Point defects in crystals that contain silicon compared by gap between filled and empty levels and maximum atomic spin moment

The table below gives the gap between filled and empty levels and maximum atomic spin moment of 6 point defects in crystals that contain silicon, calculated with BLYP in SIESTA. Keep in mind that the structures were not relaxed with the same method: the relaxation was done with r2SCAN.

```
crystal   crystal structure                                     defect  gap between filled and empty levels (eV)  max. spin moment of an atom (μB)
SiGeN2O                  Cc                                   16.7% Ga                                       0.0                             0.164
CdSiSnO5               C2/c                 In-doped, cell of 32 atoms                                       0.2                             0.237
Hf3Si3N8                 C2  N vacancy (site 3 of 4), cell of 27 atoms                                       0.0                             0.353
RuSi                  P2_13                 Co-doped, cell of 32 atoms                                       0.0                             0.572
ZnSiO3                 Imm2                  N-doped, cell of 50 atoms                                       0.9                             0.666
ZrSiO4             I4_1/amd                 Cr-doped, cell of 48 atoms                                       1.2                             1.636
```

As a rule, the crystals with a larger gap between filled and empty levels also have a larger maximum atomic spin moment, though the rule is not strict. In-doped CdSiSnO5 and Co-doped RuSi run against this: In-doped CdSiSnO5 has the larger gap between filled and empty levels (0.2 eV against 0.0 eV), yet its maximum atomic spin moment is smaller (0.237 μB against 0.572 μB).